The following table contains calculated minimum direct gap and elastic constant C12 for 13 crystals that contain tellurium. All calculations used PBEsol and were run in GPAW.

<table>
<tr><th>crystal</th><th>structure</th><th>minimum direct gap (eV)</th><th>C12 (GPa)</th></tr>
<tr><td>Mg3TeSe2</td><td>I-4m2</td><td>2.047</td><td>27</td></tr>
<tr><td>K4TeSe</td><td>R-3m</td><td>2.033</td><td>11</td></tr>
<tr><td>Cs2Te</td><td>P6_3/mmc</td><td>1.759</td><td>18</td></tr>
<tr><td>Zn6TeS5</td><td>P31m</td><td>1.721</td><td>55</td></tr>
<tr><td>AlGaCdTe4</td><td>I-4</td><td>1.481</td><td>19</td></tr>
<tr><td>ZnTe</td><td>zinc blende</td><td>1.266</td><td>40</td></tr>
<tr><td>BaLi3GaTe4</td><td>P-43m</td><td>1.261</td><td>24</td></tr>
<tr><td>CdPbTeSe</td><td>R3m</td><td>1.065</td><td>41</td></tr>
<tr><td>Ba3GeTe4</td><td>Pm-3m</td><td>1.039</td><td>8</td></tr>
<tr><td>NaMgCuTe2</td><td>P-4m2</td><td>1.011</td><td>19</td></tr>
<tr><td>Mg4As2Te</td><td>P-6m2</td><td>0.883</td><td>43</td></tr>
<tr><td>Ba2ZnTeO6</td><td>Fm-3m</td><td>0.815</td><td>108</td></tr>
<tr><td>NaLiHgTe2</td><td>P-4m2</td><td>0.389</td><td>16</td></tr>
</table>

Ba2ZnTeO6 shows the highest elastic constant C12 of all entries, 108 GPa. At the other end of the range lies Ba3GeTe4, with 8 GPa. The minimum direct gap and the elastic constant C12 do not appear to be correlated in any obvious way for these crystals. Taking the 3 entries that contain zinc separately, we obtain a mean elastic constant C12 of 68 GPa, against 23 GPa for the rest of the table.